**Calculated mean nearest-neighbour distance, density and maximum atomic spin moment of crystals of space group P3m1**

The following data cover 7 crystals of space group P3m1. Their mean nearest-neighbour distance, density and maximum atomic spin moment were calculated with PBEsol, using VASP. Mean atomic masses are taken from the formulae and do not come from the calculations.

```
crystal,mean nearest-neighbour distance (Å),mean atomic mass (u),density (g/cm³),max. spin moment of an atom (μB)
SrEuAgAuAs2,2.799,115.7,8.256,6.6
Mn2HgTe2Se,2.631,107.4,6.028,4.3
Fe3CoPd2,2.520,73.2,9.712,2.8
Co2NiRh,2.453,69.9,10.178,1.7
In2Co3Cu3Ag3Pd,2.541,85.6,9.025,1.6
TiAlInP3,2.410,47.1,3.500,0.7
Zn3CuO4,1.957,40.5,5.745,0.2
```

Of the crystals listed, SrEuAgAuAs2 has the largest mean nearest-neighbour distance (2.799 Å) and Zn3CuO4 the smallest mean nearest-neighbour distance (1.957 Å). Without a single exception, a crystal ranked higher by mean nearest-neighbour distance is also ranked higher by mean atomic mass.